# Films that contain cobalt: density of states near the Fermi level, maximum atomic spin moment and surface energy

The density of states near the Fermi level, maximum atomic spin moment and surface energy of 10 films that contain cobalt were calculated with PBEsol, using SIESTA, and are collected in the table.

```
crystal        crystal structure    film  DOS within 0.2 eV of the Fermi level (states/eV per atom)  max. spin moment of an atom (μB)  surface energy (J/m²)
CoCu(001)                   P2/m   6.1 Å                                                        1.0                               1.7                    2.3
CaCo2As2(101)             I4/mmm  11.0 Å                                                        0.7                               0.2                    1.3
ZrCo2Sn(110)             Heusler   6.6 Å                                                        0.8                               0.4                    1.9
CoNiPt(110)                 I4mm   3.7 Å                                                        1.5                               2.0                    2.7
CoNi(110)                 P4/mmm   5.1 Å                                                        1.6                               1.9                    3.3
CoCuAg(11-20)               P3m1   5.3 Å                                                        0.8                               1.8                    1.8
SrCo2As2(101)             I4/mmm  11.1 Å                                                        0.8                               0.0                    1.2
CoCu2(311)              fluorite   4.9 Å                                                        1.0                               1.8                    0.6
CoRh(001)                   C2/m  12.9 Å                                                        1.6                               1.9                    2.9
MnCoGe(11-20)           P6_3/mmc   8.0 Å                                                        0.9                               3.0                    2.0
```

At 3.3 J/m², the surface energy of CoNi(110) is the highest in the table. That of CoCu2(311), 0.6 J/m², is the lowest. Crystals with a higher surface energy mostly have a higher density of states near the Fermi level as well. Compare ZrCo2Sn(110) with CoCu2(311): the surface energy is 1.9 J/m² and 0.6 J/m² respectively, so ZrCo2Sn(110) has the higher surface energy, yet its density of states near the Fermi level is lower (0.8 states/eV per atom against 1.0 states/eV per atom).